# Results for point defects in crystals that contain zinc: outward shift of the neighbours, defect formation energy and maximum shift of a host atom

The table lists outward shift of the neighbours, defect formation energy and maximum shift of a host atom for 8 point defects in crystals that contain zinc, calculated with PBEsol in the unnamed plane-wave code.

| crystal | crystal structure | defect | mean outward shift of neighbours (Å) | defect formation energy (eV) | max. shift of a host atom (Å) |
|---|---|---|---|---|---|
| Mn2ZnO6 | P-31m | O vacancy, cell of 26 atoms | 0.268 | 0.9 | 0.285 |
| Mg2Zn3CdO6 | R3 | Mg vacancy (site 2 of 2), cell of 23 atoms | 0.197 | 8.5 | 0.217 |
| ZnHgSeS | P3m1 | S-on-Se antisite (next to 4 Zn), cell of 32 atoms | -0.082 | -0.2 | 0.085 |
| Zn2Hg3Te4Se | R3m | Zn vacancy (next to 3 Se and 1 Te), cell of 29 atoms | 0.079 | 1.6 | 0.351 |
| ZnCdO2 | Pmn2_1 | Zn vacancy, cell of 31 atoms | 0.237 | 5.7 | 0.316 |
| MgZnO2 | C2/m | Mg vacancy, cell of 47 atoms | 0.155 | 7.2 | 0.192 |
| Mg3ZnO4 | Cmmm | Zn-on-Mg antisite (site 2 of 2), cell of 32 atoms | 0.021 | 2.8 | 0.022 |
| Mg6ZnCrO8 | P4/mmm | O vacancy (next to 2 Cr and 4 Mg), cell of 31 atoms | -0.020 | 5.5 | 0.100 |

The maximum shift of a host atom is largest for the Zn vacancy in Zn2Hg3Te4Se, at 0.351 Å, and smallest for the Zn-on-Mg antisite in Mg3ZnO4, at 0.022 Å. As a rule, where the maximum shift of a host atom is larger, the outward shift of the neighbours is larger too. Exceptions exist, among them the Zn vacancy in Zn2Hg3Te4Se and the O vacancy in Mn2ZnO6. The maximum shift of a host atom of the Zn vacancy in Zn2Hg3Te4Se is larger (0.351 Å versus 0.285 Å), while its outward shift of the neighbours is smaller (0.079 Å versus 0.268 Å). Of the crystals listed, 4 contain magnesium. Their mean maximum shift of a host atom is 0.133 Å, that of the others 0.259 Å.

All defects here carry no charge, and their energies assume exchange of atoms with the pure elements.